In the table, 17 films that contain aluminium appear with their band gap and ionisation energy. Each value was calculated with LDA in VASP. We took the crystal structures as previously relaxed with PBEsol.

| crystal | crystal structure | film | band gap (eV) | ionisation energy (eV) |
|---|---|---|---|---|
| AlIn2P3(100) | I-4m2 | 6.1 Å | 0.4 | 5.485 |
| Al6As5P(010) | Cm | 12.0 Å | 1.0 | 5.578 |
| ScAl2InO6(010) | P2_1/c | 5.1 Å | 2.1 | 6.601 |
| Al5GaN6(10-10) | P31m | 4.7 Å | 1.9 | 5.700 |
| AlGaInAs3(11-20) | P3m1 | 10.3 Å | 0.8 | 5.233 |
| Al3AsP2(11-20) | P3m1 | 3.9 Å | 2.0 | 6.059 |
| Al3GaIn2N6(10-10) | – | 9 Å, In at the surface | 1.2 | 5.506 |
| AlPS4(100) | I-4 | 8.3 Å | 1.9 | 6.584 |
| Al2AsP(100) | Pmn2_1 | 3.9 Å | 2.0 | 6.006 |
| ScAlN2(11-20) | P3m1 | 5.0 Å | 1.7 | 4.609 |
| AlAgSeS(010) | Cc | 12.2 Å | 1.6 | 6.005 |
| Al5As4P(100) | Imm2 | 6.0 Å | 0.2 | 5.561 |
| Al2O3(100) | C2/m | 11.5 Å | 4.4 | 7.265 |
| Al4SbAs2P(010) | Cm | 6.1 Å | 0.2 | 5.456 |
| AlGaO3(11-20) | R-3 | 7.3 Å | 2.3 | 7.375 |
| Al2In3As5(100) | Imm2 | 6.3 Å | 0.4 | 5.358 |
| AlBSbAs(11-20) | P3m1 | 3.8 Å | 0.7 | 5.267 |

Averaged over the 3 crystals that contain oxygen, the band gap was 2.9 eV. The remaining crystals averaged 1.1 eV. As a rule, though not without exceptions, the crystals with the larger band gap were also those with the higher ionisation energy. One exception was ScAlN2(11-20). Its band gap of 1.7 eV was larger than the 0.2 eV of Al5As4P(100), but its ionisation energy of 4.609 eV was lower than the 5.561 eV of Al5As4P(100).